Computed density of states near the Fermi level and maximum atomic spin moment for a set of point defects in crystals that contain manganese

Using GPAW with PBEsol, we calculated the density of states near the Fermi level and maximum atomic spin moment of 11 point defects in crystals that contain manganese. The table summarizes the values.

| crystal | crystal structure | defect | DOS within 0.4 eV of the Fermi level (states/eV per atom) | max. spin moment of an atom (μB) |
|---|---|---|---|---|
| MnAuSn | half-Heusler | Sn vacancy, cell of 23 atoms | 0.389 | 4.0 |
| LiMnAs | P4/nmm | 25% Sn | 0.543 | 2.2 |
| Mn2Ge | P6_3/mmc | 8.33% As | 0.969 | 2.0 |
| MnCrO4 | Cmmm | Cr vacancy, cell of 23 atoms | 0.420 | 2.2 |
| MnTe2 | Pa-3 | V-doped, cell of 24 atoms | 0.820 | 1.9 |
| MnFe2Ni5 | Cmmm | 25% Al | 0.976 | 2.7 |
| MnCo4Ni3 | P-4m2 | 12.5% Fe | 1.158 | 2.8 |
| MnAl | CsCl type | Cd-doped, cell of 32 atoms | 0.889 | 1.9 |
| MnNi2Sn | Heusler | 12.5% In | 0.659 | 3.4 |
| Mn2ZnS4 | spinel | Ga-doped, cell of 28 atoms | 0.545 | 1.9 |
| Mn3Fe4 | R-3m | 25% Co | 1.230 | 2.0 |

In this table, the density of states near the Fermi level and the maximum atomic spin moment show no clear relation to each other.